The table lists the elastic constant C44, Young's modulus and elastic constant C33 of 17 crystals of four elements, which we calculate with PET-OMAD-S in UPET. We take the mean atomic mass directly from the formula, not from the calculations.

| crystal | structure | mean atomic mass (u) | C44 (GPa) | Young's modulus (GPa) | C33 (GPa) |
|---|---|---|---|---|---|
| Ti3Mo3C2O4 | P-3m1 | 43.29 | 114.4 | 265.80 | 413.16 |
| Mg6Te2SeS3 | P3m1 | 48.02 | 10.4 | 35.98 | 67.16 |
| AlGa2AsP2 | P3m1 | 50.55 | 36.1 | 104.60 | 147.24 |
| Zn2GePbO6 | R3 | 50.66 | 59.2 | 178.22 | 226.26 |
| TiTaVAl5 | P4/mmm | 51.83 | 95.8 | 184.07 | 192.92 |
| HfV2CN2 | P3m1 | 53.40 | 188.5 | 402.60 | 459.45 |
| YNbBe2Ge2 | P-3m1 | 57.52 | 113.3 | 246.68 | 222.14 |
| Cs2AuPCl6 | P4/mmm | 70.65 | 9.5 | 36.44 | 31.31 |
| ZnCu2GeSe4 | I-42m | 72.62 | 38.0 | 69.99 | 87.95 |
| Ti2Ta3Si2C3 | R3m | 73.08 | 23.2 | 129.85 | 313.99 |
| Mg4SnTe4Se | R3m | 80.53 | 35.9 | 77.68 | 83.98 |
| Y4GaPd4Bi | P4/m | 106.00 | 36.2 | 83.80 | 117.10 |
| MgHgTeSe | R3m | 107.87 | 9.2 | 29.06 | 57.22 |
| Hf4Ta5NbSi6 | P3 | 117.51 | 56.9 | 201.17 | 325.89 |
| ZnInBiTe | R3m | 129.19 | 15.2 | 44.29 | 74.75 |
| CaPb2BiAs | P3m1 | 147.68 | 12.9 | 13.21 | 43.28 |
| PdPtSnBi | P-6m2 | 157.30 | 42.3 | 87.34 | 180.74 |

Crystals with a higher elastic constant C44 mostly have a higher Young's modulus as well. A comparison of ZnCu2GeSe4 and Ti2Ta3Si2C3 runs against this tendency. ZnCu2GeSe4 has the higher elastic constant C44 of the two (38.0 GPa against 23.2 GPa), while its Young's modulus (69.99 GPa) is lower than that of Ti2Ta3Si2C3 (129.85 GPa). The 3 crystals that contain carbon have a mean elastic constant C44 of 108.7 GPa, and the others have one of 40.8 GPa. HfV2CN2 gives the highest elastic constant C44, 188.5 GPa. At the other end, MgHgTeSe gives 9.2 GPa.